## A table of density of states near the Fermi level and net spin moment per atom for crystals that contain manganese

In this example, FLEUR and LDA were used to calculate the density of states near the Fermi level and net spin moment per atom for 9 crystals that contain manganese, and the results are collected in the table below. Before these calculations, the crystal structures had been relaxed with PBEsol.

```
crystal           DOS within 0.2 eV of the Fermi level (states/eV per atom)  net moment per atom (μB)
VMn2Si (Heusler)                                                      0.834                     0.000
CsMn2P2 (I4/mmm)                                                      0.779                     0.652
MnNiTe2 (P-3m1)                                                       0.699                     0.771
MnCoAgGe (F-43m)                                                      0.819                     0.948
MnFePt6 (Fm-3m)                                                       0.909                     1.034
MnAl (P4/mmm)                                                         0.604                     1.073
Mn2CdSi (P4/mmm)                                                      0.648                     1.074
Mn2NiAuSb2 (R3m)                                                      0.380                     1.450
MnCo7 (P4/mmm)                                                        1.540                     1.761
```

A quick scan shows that the net spin moment per atom ranges from 0.000 μB for VMn2Si up to 1.761 μB for MnCo7. Comparing density of states near the Fermi level and net spin moment per atom in this table, no clear relation between the two appears.